Calculations with LDA in VASP gave the electron affinity, ionisation energy and band gap of 13 films with (11-20) faces, which are collected in the table. The structures used were those relaxed previously with r2SCAN, a separate method.

```json
[
  {"crystal": "BaMgC2O6(11-20)", "crystal structure": "R-3m", "film": "5.0 Å", "electron affinity (eV)": 2.87, "ionisation energy (eV)": 6.75, "band gap (eV)": 3.9},
  {"crystal": "MgCdTe2(11-20)", "crystal structure": "P3m1", "film": "6.9 Å", "electron affinity (eV)": 3.80, "ionisation energy (eV)": 5.83, "band gap (eV)": 2.0},
  {"crystal": "Mg4Se3S(11-20)", "crystal structure": "P-6m2", "film": "8.9 Å", "electron affinity (eV)": 3.54, "ionisation energy (eV)": 5.66, "band gap (eV)": 2.1},
  {"crystal": "B2PN(11-20)", "crystal structure": "R3m", "film": "5.8 Å", "electron affinity (eV)": 4.46, "ionisation energy (eV)": 5.57, "band gap (eV)": 1.1},
  {"crystal": "CdTe(11-20)", "crystal structure": "wurtzite", "film": "13.8 Å", "electron affinity (eV)": 4.33, "ionisation energy (eV)": 5.53, "band gap (eV)": 1.2},
  {"crystal": "Al3InBAs5(11-20)", "crystal structure": "R3m", "film": "3.9 Å", "electron affinity (eV)": 4.05, "ionisation energy (eV)": 5.52, "band gap (eV)": 1.5},
  {"crystal": "GaInAs2(11-20)", "crystal structure": "R3m", "film": "4.2 Å", "electron affinity (eV)": 3.90, "ionisation energy (eV)": 5.40, "band gap (eV)": 1.5},
  {"crystal": "HgGeS(11-20)", "crystal structure": "P3m1", "film": "8.9 Å", "electron affinity (eV)": 4.66, "ionisation energy (eV)": 5.26, "band gap (eV)": 0.6},
  {"crystal": "InCdSbS(11-20)", "crystal structure": "R3m", "film": "11.0 Å", "electron affinity (eV)": 4.42, "ionisation energy (eV)": 5.15, "band gap (eV)": 0.7},
  {"crystal": "Li2S(11-20)", "crystal structure": "P6_3/mmc", "film": "3.9 Å", "electron affinity (eV)": 1.96, "ionisation energy (eV)": 4.89, "band gap (eV)": 2.9},
  {"crystal": "MgBe2As2(11-20)", "crystal structure": "P-3m1", "film": "15.1 Å", "electron affinity (eV)": 4.07, "ionisation energy (eV)": 4.65, "band gap (eV)": 0.6},
  {"crystal": "KBiS2(11-20)", "crystal structure": "R-3m", "film": "8.2 Å", "electron affinity (eV)": 2.69, "ionisation energy (eV)": 4.64, "band gap (eV)": 2.0},
  {"crystal": "Na2PdC2(11-20)", "crystal structure": "P-3m1", "film": "8.9 Å", "electron affinity (eV)": 3.39, "ionisation energy (eV)": 4.03, "band gap (eV)": 0.6}
]
```

The largest electron affinity in the table is that of HgGeS(11-20), at 4.66 eV, and the smallest is that of Li2S(11-20), at 1.96 eV. The data indicate that a smaller electron affinity is usually found alongside a larger band gap. An exception is found in CdTe(11-20) and Na2PdC2(11-20): the band gap of CdTe(11-20) is larger (1.2 eV against 0.6 eV), but its electron affinity of 4.33 eV is larger than the 3.39 eV of Na2PdC2(11-20).